### Crystals of space group P-43m that contain antimony: band gap and formation energy

11 crystals of space group P-43m that contain antimony with their band gap and formation energy, calculated with r2SCAN in VASP. Mean atomic mass follows from the formula, not from the calculations.

| crystal | mean atomic mass (u) | band gap (eV) | formation energy (eV/atom) |
|---|---|---|---|
| Al4Sb3As | 69 | 1.13 | -0.3243 |
| GaIn3Sb4 | 113 | 0.00 | -0.2278 |
| Mg3Sb2As4 | 68 | 0.00 | -0.2062 |
| B4Sb3P | 55 | 0.94 | 0.2146 |
| LiAuSb | 109 | 0.00 | -0.2683 |
| NaLuRhSb | 106 | 0.00 | -0.5164 |
| Ga4Sb3P | 84 | 0.20 | -0.2512 |
| Y2Mg3Sb4 | 82 | 1.32 | -0.6755 |
| Ga4BiSb3 | 107 | 0.00 | -0.1752 |
| V4Fe4Bi3Sb | 98 | 0.59 | 0.2219 |
| Ta4Fe4BiSb3 | 127 | 1.04 | -0.0781 |

Between band gap and formation energy there is no clear trend in these data. The 3 crystals that contain bismuth have a mean formation energy of -0.0105 eV/atom, the others -0.2819 eV/atom. The highest formation energy belongs to V4Fe4Bi3Sb at 0.2219 eV/atom, the lowest formation energy to Y2Mg3Sb4 at -0.6755 eV/atom.